This table gives the band gap, formation energy, lattice parameter c and volume per atom of 7 crystals of space group I-42d. The figures were calculated, using PBE+D3(BJ) within CP2K.

| crystal | band gap (eV) | formation energy (eV/atom) | c (Å) | volume per atom (Å³) |
|---|---|---|---|---|
| InAlSb2 | 0.6 | -0.0810 | 12.676 | 32.04 |
| GaInSb2 | 0.0 | -0.0852 | 12.659 | 32.08 |
| ZnCdTe2 | 1.0 | -0.3782 | 12.565 | 31.68 |
| ZnSnAs2 | 0.0 | -0.1270 | 11.832 | 25.57 |
| CdGeAs2 | 0.0 | -0.0436 | 11.338 | 25.45 |
| MgGeAs2 | 0.6 | -0.2100 | 11.143 | 24.81 |
| MgSiN2 | 3.7 | -1.2612 | 7.985 | 10.64 |

For the lattice parameter c, the extremes are InAlSb2 (12.676 Å) and MgSiN2 (7.985 Å), the former being the largest and the latter the smallest. The lattice parameter c and the volume per atom tend to rise together: a larger lattice parameter c mostly goes with a larger volume per atom. One case running against this is InAlSb2, whose lattice parameter c (12.676 Å) exceeds that of GaInSb2 (12.659 Å) while its volume per atom (32.04 Å³) is smaller than that of GaInSb2 (32.08 Å³).